**A table of density and volume per atom for crystals that contain selenium**

We calculated the density and volume per atom of 10 crystals that contain selenium with PET-OMAD-S, using UPET 0.3.1, and collected the results in the table. The mean atomic mass is not a calculated result. It follows directly from the formula.

```json
[
  {"crystal": "Mg6Te2SeS3 (P31m)", "density (g/cm³)": 3.026, "volume per atom (Å³)": 26.3, "mean atomic mass (u)": 48.0},
  {"crystal": "K2PdSe2 (Immm)", "density (g/cm³)": 4.318, "volume per atom (Å³)": 26.3, "mean atomic mass (u)": 68.5},
  {"crystal": "TeSe3 (Cmmm)", "density (g/cm³)": 6.357, "volume per atom (Å³)": 23.8, "mean atomic mass (u)": 91.1},
  {"crystal": "ZnPbTeSe (P3m1)", "density (g/cm³)": 6.304, "volume per atom (Å³)": 31.6, "mean atomic mass (u)": 119.8},
  {"crystal": "CdSnSeS (R3m)", "density (g/cm³)": 6.185, "volume per atom (Å³)": 23.0, "mean atomic mass (u)": 85.5},
  {"crystal": "In5CuSe8 (P-42m)", "density (g/cm³)": 5.538, "volume per atom (Å³)": 27.2, "mean atomic mass (u)": 90.7},
  {"crystal": "CuBSe2 (I-42d)", "density (g/cm³)": 5.829, "volume per atom (Å³)": 16.5, "mean atomic mass (u)": 58.1},
  {"crystal": "Zn4CdSe4S (R3m)", "density (g/cm³)": 5.260, "volume per atom (Å³)": 22.8, "mean atomic mass (u)": 72.2},
  {"crystal": "Pb5TeSe2S2 (I4mm)", "density (g/cm³)": 8.059, "volume per atom (Å³)": 28.6, "mean atomic mass (u)": 138.6},
  {"crystal": "Cd4HgSeS4 (I-4m2)", "density (g/cm³)": 5.585, "volume per atom (Å³)": 25.5, "mean atomic mass (u)": 85.7}
]
```

Where the mean atomic mass is higher, the density is usually higher too. One pair that goes against it is In5CuSe8 (mean atomic mass 90.7 u, density 5.538 g/cm³) and CdSnSeS (mean atomic mass 85.5 u, density 6.185 g/cm³). In5CuSe8 has the higher mean atomic mass, yet its density is lower.

In5CuSe8 has heavier atoms, yet it is less dense than CdSnSeS. The reason is that its atoms take up more room, 27.2 Å³ against 23.0 Å³ per atom, and density is mean atomic mass over volume per atom. Zn4CdSe4S and CuBSe2 also break the trend. Of the two, Zn4CdSe4S has the higher mean atomic mass, 72.2 u compared with 58.1 u, yet its density, 5.260 g/cm³, is lower than that of CuBSe2, 5.829 g/cm³. The extra room per atom decides the matter. With 22.8 Å³ per atom against 16.5 Å³, Zn4CdSe4S is less dense than CuBSe2 despite its heavier atoms. Start with the extremes: the density is highest for Pb5TeSe2S2, at 8.059 g/cm³, and lowest for Mg6Te2SeS3, at 3.026 g/cm³.